# Point defects in crystals that contain mercury: change in volume per atom and distance to the site's neighbours

I calculated the change in volume per atom and distance to the site's neighbours of 16 point defects in crystals that contain mercury with PBE, using GPAW 26.7.0, and collected the results in the table below.

```
crystal,crystal structure,defect,change in volume (%),mean distance to neighbours (Å)
MgHgSe2,P3m1,25% Sb,5.1,2.850
Zn4Hg4SeS7,P3m1,14.3% Bi,4.3,2.934
ZnHg2SeS2,P3m1,12.5% Br,3.6,2.986
Cd2HgSeS2,P3m1,25% In,2.9,2.666
ZnHgTeSe,Pmm2,12.5% I,1.7,3.032
LiHgP,R3m,"12.5% Se, +3% biaxial strain in the (111) plane",1.6,2.850
Zn3Cd2Hg3S8,P3m1,16.7% Au,0.9,2.476
ZnHgTeS,R3m,"Bi-doped, cell of 28 atoms",0.7,2.727
Cu2HgSiSe4,I-4,"Ga-doped, cell of 32 atoms",0.6,2.467
HgCdTe2,P3m1,25% Al,-0.3,2.704
CdHgSeS,R3m,25% As,-0.4,2.610
ZnHg4Te5,R3m,"Sb-doped, cell of 30 atoms",-0.4,2.762
ZnCdHgS3,P3m1,25% Ag,-1.0,2.483
Hg5Te3Se2,Imm2,20% Al,-1.1,2.596
Zn5HgTe4Se2,P3m1,25% Sb,-1.3,2.669
HgZnTe2,P3m1,5.56% P,-2.6,2.414
```

Crystals with a larger change in volume per atom mostly have a larger distance to the site's neighbours as well. Ga-doped Cu2HgSiSe4 has a larger change in volume per atom than Zn5HgTe4Se2 with 25% Sb (0.6 % against -1.3 %), yet its distance to the site's neighbours is smaller (2.467 Å against 2.669 Å). The 7 crystals that contain tellurium have a mean change in volume per atom of -0.5 %, the others one of 2.0 %.